**Crystals of space group P3m1: band gap, effective electron mass, effective hole mass and formation energy**

Calculations with PBEsol, run in VASP 6.6.1, provide the band gap, effective electron mass, effective hole mass and formation energy of the 9 crystals of space group P3m1 in the table below. As a rule, PBEsol underestimates band gaps relative to measurement.

```
crystal,band gap (eV),electron mass (mₑ),hole mass (mₑ),formation energy (eV/atom)
Cs2Rb2CuIrC4,0.8,0.394,0.6,0.229
Zn2SnS3,0.4,0.614,0.5,-0.562
CsRb3CuIrC4,0.8,0.367,0.6,0.237
Mg3Cd4HgSe4S4,1.2,0.133,0.4,-0.795
Cu2ICl,0.5,0.188,0.4,-0.307
Zn3TeSe2,0.5,0.086,0.2,-0.547
Pb6Te2SeS3,0.8,0.250,0.3,-0.329
Li3Ag3I5Br,1.4,0.434,0.7,-0.847
LaYSc2O6,3.3,1.503,1.2,-3.481
```

Crystals with a larger effective electron mass mostly have a larger effective hole mass as well. Compare Zn2SnS3 with Cs2Rb2CuIrC4: the effective electron mass is 0.614 mₑ for Zn2SnS3 and 0.394 mₑ for Cs2Rb2CuIrC4, while the effective hole mass is 0.5 mₑ and 0.6 mₑ. So the crystal with the larger effective electron mass here has the smaller effective hole mass.

The effective electron mass ranges from 0.086 mₑ for Zn3TeSe2 to 1.503 mₑ for LaYSc2O6. Crystals that contain selenium, 3 in this table, reach a mean effective electron mass of 0.156 mₑ, while the others average 0.583 mₑ.